# Worked example: minimum direct gap, ionisation energy and electron affinity of films with (11-20) faces

This table gives calculated values of minimum direct gap, ionisation energy and electron affinity for 13 films with (11-20) faces. The calculations were done with LDA in GPAW 26.7.0. These calculations start from crystal structures that had been relaxed with another method, namely r2SCAN.

| crystal | crystal structure | film | minimum direct gap (eV) | ionisation energy (eV) | electron affinity (eV) |
|---|---|---|---|---|---|
| AlGaSbAs(11-20) | R3m | 4.2 Å | 1.63 | 5.26 | 3.73 |
| AlGeP(11-20) | P3m1 | 9.8 Å | 0.46 | 5.14 | 4.76 |
| Zn2BeS3(11-20) | P3m1 | 3.7 Å | 3.29 | 6.61 | 3.32 |
| CuSiAsS(11-20) | R3m | 9.4 Å | 0.62 | 5.33 | 5.02 |
| Cs2PtC2(11-20) | P-3m1 | 11.5 Å | 1.03 | 2.23 | 1.40 |
| Ga3AlAs4(11-20) | P3m1 | 8.0 Å | 1.61 | 5.40 | 3.95 |
| AlGa2SbAs2(11-20) | P3m1 | 4.1 Å | 1.56 | 5.44 | 3.97 |
| YTlS2(11-20) | R-3m | 4.0 Å | 2.32 | 5.71 | 3.39 |
| MgCd2Te2Se(11-20) | P3m1 | 8.9 Å | 1.60 | 5.73 | 4.14 |
| MgBe2As2(11-20) | P-3m1 | 3.8 Å | 1.98 | 5.67 | 3.76 |
| AlBN2(11-20) | P3m1 | 5.7 Å | 2.40 | 5.39 | 2.99 |
| MgO(11-20) | wurtzite | 6.6 Å | 3.02 | 6.01 | 2.99 |
| SbAs(11-20) | R3m | 6.1 Å | 0.90 | 4.96 | 4.50 |

In most cases, a crystal whose ionisation energy is higher also has a larger minimum direct gap. Not every pair follows this. The minimum direct gap of MgCd2Te2Se(11-20) (1.60 eV) is smaller than that of AlBN2(11-20) (2.40 eV), even though MgCd2Te2Se(11-20) has a higher ionisation energy, 5.73 eV against 5.39 eV.

Two crystals can share nearly the same ionisation energy and still differ in minimum direct gap: CuSiAsS(11-20) has 5.33 eV and 0.62 eV, while AlBN2(11-20) has 5.39 eV and 2.40 eV. The largest minimum direct gap in this table is that of Zn2BeS3(11-20), 3.29 eV, while the smallest is that of AlGeP(11-20), 0.46 eV.